## Calculated maximum zone-centre phonon frequency without LO shift, Young's modulus, elastic constant C33 and elastic constant C44 for a set of crystals of space group P3m1

Here we give the maximum zone-centre phonon frequency without LO shift, Young's modulus, elastic constant C33 and elastic constant C44 for 14 crystals of space group P3m1. These are calculated values, obtained with PET-OMAD-S+D3(BJ) in UPET.

```
crystal     max. phonon at Γ, no LO shift (cm⁻¹)  Young's modulus (GPa)  C33 (GPa)  C44 (GPa)
Zn2IN                                        633                  39.50      87.07          0
Zn2BrN                                       600                  37.81      75.83          1
Zn2NCl                                       606                  41.82      68.35          4
Hf2Si3C5                                     894                 131.47     388.77          8
Al2Ga5InS8                                   451                  58.70      53.74         14
Mg2ZnCdS4                                    385                  49.91     105.89         15
MgZnHgS3                                     378                  52.37     110.30         17
AlGaIn4As6                                   355                  71.22     123.60         23
AlGaIn4P6                                    439                  85.04     150.47         27
AlGa2As2P                                    434                  99.05     143.44         34
Bi2TeSe                                      160                  49.71      60.68         38
AlGaIn4N6                                    755                 157.78     283.47         50
Sc5In3N8                                     622                 173.39     284.78        104
Si4SnC5                                      918                 357.34     499.75        121
```

In this set, a higher elastic constant C33 generally comes with a higher Young's modulus, although the relation is not strict. The trend has exceptions. Zn2IN has a higher elastic constant C33 than Al2Ga5InS8 (87.07 GPa against 53.74 GPa), yet its Young's modulus, 39.50 GPa, is lower than that of Al2Ga5InS8, 58.70 GPa. Likewise, Zn2BrN has a higher elastic constant C33 than Bi2TeSe (75.83 GPa and 60.68 GPa), and yet the Young's modulus is lower for Zn2BrN, with 37.81 GPa as opposed to 49.71 GPa for Bi2TeSe.